## Density and mean nearest-neighbour distance of crystals of three elements

This table lists the density and mean nearest-neighbour distance of 11 crystals of three elements. The values were calculated with PET-MAD-S 1.6+D3(BJ) in UPET 0.3.1. The mean atomic mass depends only on the chemical formula. It is therefore not a calculated property.

```json
[
  {"crystal": "Ba2ZnBi2 (Ibam)", "density (g/cm³)": 6.8, "mean atomic mass (u)": 151.60, "mean nearest-neighbour distance (Å)": 3.06},
  {"crystal": "Ga5AsP4 (R3m)", "density (g/cm³)": 4.5, "mean atomic mass (u)": 54.74, "mean nearest-neighbour distance (Å)": 2.35},
  {"crystal": "V3Al3N8 (R-3m)", "density (g/cm³)": 4.3, "mean atomic mass (u)": 24.70, "mean nearest-neighbour distance (Å)": 1.86},
  {"crystal": "W2TeS3 (P-3m1)", "density (g/cm³)": 8.3, "mean atomic mass (u)": 98.58, "mean nearest-neighbour distance (Å)": 2.46},
  {"crystal": "Ga8As7P (P3m1)", "density (g/cm³)": 5.2, "mean atomic mass (u)": 69.58, "mean nearest-neighbour distance (Å)": 2.42},
  {"crystal": "BiSbS3 (R3m)", "density (g/cm³)": 5.7, "mean atomic mass (u)": 85.38, "mean nearest-neighbour distance (Å)": 2.73},
  {"crystal": "ZrSnS4 (Imma)", "density (g/cm³)": 4.0, "mean atomic mass (u)": 56.36, "mean nearest-neighbour distance (Å)": 2.56},
  {"crystal": "Ga2SbP (P-4m2)", "density (g/cm³)": 5.1, "mean atomic mass (u)": 73.05, "mean nearest-neighbour distance (Å)": 2.47},
  {"crystal": "NaPF4 (R-3m)", "density (g/cm³)": 3.1, "mean atomic mass (u)": 21.66, "mean nearest-neighbour distance (Å)": 2.05},
  {"crystal": "AlIn2N3 (Imm2)", "density (g/cm³)": 6.1, "mean atomic mass (u)": 49.77, "mean nearest-neighbour distance (Å)": 1.98},
  {"crystal": "SrBi2O6 (P-31m)", "density (g/cm³)": 7.0, "mean atomic mass (u)": 66.84, "mean nearest-neighbour distance (Å)": 2.16}
]
```

Most crystals with a higher mean atomic mass also show a higher density. This does not have to hold for every pair. One exception can be seen when BiSbS3 is compared with SrBi2O6. BiSbS3 has the higher mean atomic mass, 85.38 u against 66.84 u. But its density is lower, 5.7 g/cm³ against 7.0 g/cm³. The atoms of BiSbS3 are heavier, but BiSbS3 is still less dense than SrBi2O6. The reason is that its atoms take up more room. The volume per atom is 24.964 Å³ for BiSbS3 and 15.810 Å³ for SrBi2O6. Density is mean atomic mass divided by volume per atom, so the larger volume decides it. The highest density in the table belongs to W2TeS3 (8.3 g/cm³). The lowest density belongs to NaPF4 (3.1 g/cm³).